In the table that follows, 8 copper vacancies in crystals that contain selenium are listed together with their defect formation energy and maximum shift of a host atom. These values were not measured but calculated, with MACE-MPA-0 in MACE 0.3.16.

| crystal | crystal structure | defect | defect formation energy (eV) | max. shift of a host atom (Å) |
|---|---|---|---|---|
| Cu2HgSnSe4 | I-42m | Cu vacancy, cell of 31 atoms | 0.3 | 0.14 |
| Ga2Cu2SeS3 | C2 | Cu vacancy, cell of 31 atoms | 0.4 | 0.14 |
| GaCuSe2 | I-42d | Cu vacancy, cell of 31 atoms | 0.2 | 0.10 |
| Zn2InCuSe4 | I-42m | Cu vacancy, cell of 31 atoms | 0.3 | 0.10 |
| Cu2ZnSnSe4 | I-42m | Cu vacancy, cell of 31 atoms | 0.4 | 0.09 |
| Cu3Se2 | P-42_1m | Cu vacancy (7-fold site), cell of 29 atoms | 0.5 | 0.09 |
| Cu6SeS5 | P3m1 | Cu vacancy (site 6 of 6), cell of 35 atoms | 0.9 | 0.07 |
| TaCu3Se4 | P-43m | Cu vacancy, cell of 31 atoms | 0.7 | 0.06 |

The values of the defect formation energy spanned the range between the Cu vacancy in GaCuSe2, with 0.2 eV, and the Cu vacancy in Cu6SeS5, with 0.9 eV. In most cases, a crystal with a larger maximum shift of a host atom than another had a lower defect formation energy. This did not hold for the Cu vacancy in Ga2Cu2SeS3 and the Cu vacancy in GaCuSe2. The maximum shift of a host atom of the Cu vacancy in Ga2Cu2SeS3 was larger (0.14 Å against 0.10 Å), while its defect formation energy was higher (0.4 eV against 0.2 eV). The defects were neutral, and their energies referred to atoms exchanged with the pure elements.